**Net spin moments per atom of crystals that contain antimony from calculation**

The net spin moments per atom shown in the table for 8 crystals that contain antimony are not measured but computed, using RPBE as implemented in VASP. It should be kept in mind that the geometries come from a prior relaxation with PBEsol. Unlike the other columns, the mean atomic mass is not computed from the calculations. It is fixed by the formula alone.

| crystal | net moment per atom (μB) | mean atomic mass (u) |
|---|---|---|
| CrSbAsO6 (P312) | 0.27 | 38.30 |
| FeRuSb2O6 (R3) | 0.38 | 49.64 |
| CrSb2O6 (P-31m) | 0.43 | 43.50 |
| BaMnSb2 (I4/mmm) | 0.93 | 108.95 |
| Mn2NiPdSb2 (R3m) | 1.33 | 86.42 |
| Mn2NiCuSb2 (R3m) | 1.44 | 79.27 |
| Mn2NiAgSb2 (R3m) | 1.48 | 86.66 |
| Mn2NiAuSb2 (R3m) | 1.49 | 101.51 |

The two ends of the table in net spin moment per atom are Mn2NiAuSb2, with 1.49 μB, and CrSbAsO6, with 0.27 μB, the former having the largest net spin moment per atom and the latter the smallest net spin moment per atom. The table suggests that the net spin moment per atom follows the mean atomic mass in the same direction, so that a higher mean atomic mass generally goes along with a larger net spin moment per atom.

A counterexample is provided by BaMnSb2, whose mean atomic mass of 108.95 u is higher than the 79.27 u of Mn2NiCuSb2, while its net spin moment per atom (0.93 μB) is nevertheless smaller than the 1.44 μB of Mn2NiCuSb2. Grouping the table in two, the 3 crystals that contain oxygen reach a mean net spin moment per atom of 0.36 μB, and the other crystals one of 1.33 μB. A clear group trend appears in Mn2NiCuSb2 1.44 μB, Mn2NiAgSb2 1.48 μB, Mn2NiAuSb2 1.49 μB: as one element is exchanged for its heavier neighbour in the same group, the net spin moment per atom grows at every step.